Listed are 11 point defects in crystals that contain bromine. For each, distance to the site's neighbours and change in volume per atom were calculated with PET-OMat-S+D3(BJ), using UPET.

```
crystal	crystal structure	defect	mean distance to neighbours (Å)	change in volume (%)
BeBr2	Ibam	Cl-doped, cell of 30 atoms	2.0284	-0.671
BiSbBr6	R3	Pb-doped, cell of 32 atoms	3.0138	1.824
SbBr3	R-3	Cd-doped, cell of 32 atoms	2.7935	-0.995
CdHgBr4	P-4m2	S-doped, +0.75% biaxial strain in the (001) plane, cell of 24 atoms	2.4259	-2.704
In2PBr	Pmn2_1	Te-doped, cell of 32 atoms	2.7832	2.216
SiPBr	Ima2	Te-doped, cell of 30 atoms	2.5460	-0.275
BiBr3	P-31m	5.56% Te	3.0371	0.362
SbSeBr	Pnma	Te-doped, cell of 24 atoms	2.9878	-0.285
PdBr2	C2/c	6.25% Te	2.5269	-1.155
La2Br3Cl3	Pm	16.7% Se	3.3432	1.878
ZrHfBr8	P2	Te-doped, cell of 40 atoms	2.7282	0.248
```

The largest value of change in volume per atom belongs to Te-doped In2PBr (2.216 %), the smallest to S-doped CdHgBr4 (-2.704 %). A larger distance to the site's neighbours mostly goes with a larger change in volume per atom. Cd-doped SbBr3 and Te-doped SiPBr do not follow this tendency. The distance to the site's neighbours of Cd-doped SbBr3 is larger (2.7935 Å vs. 2.5460 Å), yet its change in volume per atom is smaller than that of Te-doped SiPBr (-0.995 % vs. -0.275 %). For Cd-doped SbBr3 and Te-doped In2PBr, distance to the site's neighbours is nearly the same, 2.7935 Å and 2.7832 Å. Change in volume per atom, at -0.995 % and 2.216 %, is clearly different.